We calculated the minimum direct gaps of 15 crystals that contain phosphorus with PBEsol, using FLEUR. The results are collected in the table. We took the crystal structures from an earlier relaxation with PBE. One column, the mean atomic mass, comes from the formula rather than from the calculations.

```
crystal	structure	minimum direct gap (eV)	mean atomic mass (u)
NaLaPI	P4/mmm	0.3	79.94
SrGa2P2	P6_3/mmc	0.3	57.80
Bi4PClO4	C2/m	0.4	96.63
AlIn4P5	Imm2	0.8	64.11
AlInAsP	Pmm2	0.8	61.92
AlGa2As2P	I-4m2	1.0	57.87
Na3PSe4	I-43m	1.1	51.98
K2NaGaP2	Ibam	1.2	38.81
Al4As3P	Pmm2	1.3	45.46
Al2AsP	P-4m2	1.4	39.96
Al4As3P	P3m1	1.6	45.46
GaAlP2	R3m	1.7	39.66
BaMg2P2	P-3m1	1.7	49.58
Al4InP5	R3m	1.9	37.76
AlP	wurtzite	2.3	28.98
```

On the whole, a larger minimum direct gap goes together with a lower mean atomic mass in this table. One exception is BaMg2P2. Its minimum direct gap is larger than that of K2NaGaP2 (1.7 eV against 1.2 eV), and still its mean atomic mass, at 49.58 u, is higher than that of K2NaGaP2, at 38.81 u. Another such case is AlIn4P5 compared with SrGa2P2. The minimum direct gap of AlIn4P5, 0.8 eV, is larger than the 0.3 eV found for SrGa2P2, yet the mean atomic mass of AlIn4P5 (64.11 u) is higher than that of SrGa2P2 (57.80 u). The mean minimum direct gap is 1.4 eV for the 9 crystals that contain aluminium and 0.8 eV for all others.

A word of caution: some of the crystals listed here exist only on paper, and calculations of this kind do not show whether all of them can be made.